Films that contain carbon: density of states near the Fermi level and work function from calculations

For 11 films that contain carbon we calculated the density of states near the Fermi level and work function with optB86b-vdW in VASP, and the table collects the results. The crystal structures were relaxed beforehand with PBEsol, and these calculations start from those structures.

```
crystal,crystal structure,film,DOS within 0.2 eV of the Fermi level (states/eV per atom),work function (eV)
K2Sn2TeC(11-20),P3m1,5.7 Å,0.26,2.3
SiGe2C(100),Pmn2_1,9.3 Å,0.26,4.6
SiC(100),Ama2,5.7 Å,0.34,4.7
TiTaCN(11-20),R3m,9.2 Å,0.36,3.8
Na3C2O4(010),–,"8 Å, C at the surface",0.37,3.3
TaNbC2(110),P4/mmm,8.9 Å,0.43,3.7
WSiC2(11-20),P3m1,4.6 Å,0.43,4.6
Ta3Nb2C5(110),–,"8 Å, Nb at the surface",0.51,4.0
NbWC2(110),P4/mmm,6.6 Å,0.58,4.3
Zr4CN(010),Cmmm,7.7 Å,0.84,3.4
V2C(10-10),–,"10 Å, V at the surface",0.87,3.5
```

In this table there is no clear connection between the work function and the density of states near the Fermi level. Group the crystals into those that contain silicon, 3 of them, and the others. The mean density of states near the Fermi level is 0.34 states/eV per atom for the first group and 0.53 states/eV per atom for the second.